We calculate the band gap, electron affinity and ionisation energy of 10 films that contain germanium with LDA, using Quantum ESPRESSO, and collect the values in the table below. The crystal structures come from a prior relaxation with r2SCAN.

| crystal | crystal structure | film | band gap (eV) | electron affinity (eV) | ionisation energy (eV) |
|---|---|---|---|---|---|
| GeO2(110) | I-42d | 9.0 Å | 2.27 | 6.1 | 8.37 |
| SiGeO4(001) | P-42_1m | 11.2 Å | 1.05 | 5.6 | 6.67 |
| Al2Ge2O7(001) | C2/c | 13.7 Å | 3.39 | 4.7 | 8.12 |
| Si6GeC(11-20) | R3m | 3.7 Å | 0.55 | 4.6 | 5.17 |
| Ge2TeSe(010) | Cm | 12.1 Å | 0.67 | 4.4 | 5.11 |
| GeSe2O6(010) | P2_1/c | 7.0 Å | 3.35 | 4.4 | 7.75 |
| GeSnTeSe(11-20) | R3m | 10.5 Å | 0.54 | 4.4 | 4.94 |
| ZrGeO4(001) | I4_1/a | 10.5 Å | 3.80 | 4.0 | 7.79 |
| SiGe(0001) | P-6m2 | 12.9 Å, H-capped | 0.61 | 3.8 | 4.46 |
| BaGeO3(001) | P2_12_12_1 | 19.3 Å | 3.32 | 2.2 | 5.49 |

Where the ionisation energy is higher, the band gap is mostly larger too. Counter to this tendency, the band gap of GeO2(110) (2.27 eV) is smaller than that of GeSe2O6(010) (3.35 eV), even though the ionisation energy of GeO2(110) is higher (8.37 eV vs 7.75 eV). The ionisation energy ranges from 4.46 eV for SiGe(0001) to 8.37 eV for GeO2(110).